Listed below are the formation energy and density of states near the Fermi level of 9 crystals that contain hafnium, as calculated with PBE using SIESTA 5.4.2.

| crystal | structure | formation energy (eV/atom) | DOS within 0.2 eV of the Fermi level (states/eV per atom) |
|---|---|---|---|
| ZrHfSnS6 | P3m1 | -0.970 | 0.38 |
| Hf2Ta3C5 | C2/m | -0.848 | 0.27 |
| HfTiSi2 | Pmc2_1 | -0.780 | 0.28 |
| ZrHfSnSe6 | P3m1 | -0.778 | 0.37 |
| Hf4AlInC2 | P-6m2 | -0.736 | 0.27 |
| Hf2Ni2Si3Ge | Pm | -0.378 | 0.54 |
| Zr3Hf4Sn | Pmm2 | -0.081 | 0.93 |
| Ba3Hf3Al2P2 | P-4m2 | -0.023 | 1.50 |
| HfCrMo2 | P2/m | 0.149 | 0.90 |

The densities of states near the Fermi level and formation energies in the table are broadly correlated: crystals with a higher density of states near the Fermi level mostly show a higher formation energy. An exception to this trend is ZrHfSnS6: its density of states near the Fermi level is higher than that of Hf4AlInC2 (0.38 states/eV per atom vs 0.27 states/eV per atom), yet its formation energy is lower (-0.970 eV/atom vs -0.736 eV/atom).